## A table of crystals that contain zirconium: mean nearest-neighbour distance and minimum optical phonon frequency

The table brings together 11 crystals that contain zirconium and their mean nearest-neighbour distance and minimum optical phonon frequency, every figure the result of a calculation with MACE-MPA-0+D3(BJ), run in MACE.

| crystal | mean nearest-neighbour distance (Å) | min. optical phonon at Γ (cm⁻¹) |
|---|---|---|
| Mg2ZrSnO6 (I4/m) | 2.090 | -283.58 |
| LiZr2BiO6 (P4/mmm) | 2.228 | -247.73 |
| ZrAl2PbO6 (I-42m) | 2.014 | -231.18 |
| Ca2ZrSnO6 (R3m) | 2.104 | -215.94 |
| ZrAl2PbO6 (Imm2) | 1.976 | -200.61 |
| SrCaZr2O6 (P4/mmm) | 2.245 | -144.59 |
| CaZrHfPbO6 (I-4) | 2.175 | -127.95 |
| ZrSnPb2O6 (R3m) | 2.134 | -104.25 |
| Ba2ZrPbO6 (P4/mmm) | 2.294 | -64.56 |
| Zr2SeS3 (P3m1) | 2.583 | 20.37 |
| ZrSi2GeO8 (P2/m) | 1.828 | 150.46 |

The mean nearest-neighbour distance and the minimum optical phonon frequency show no clear relation to each other here.

In the table of phonon frequencies, a negative value stands for an imaginary frequency, which means the structure is not stable in this form.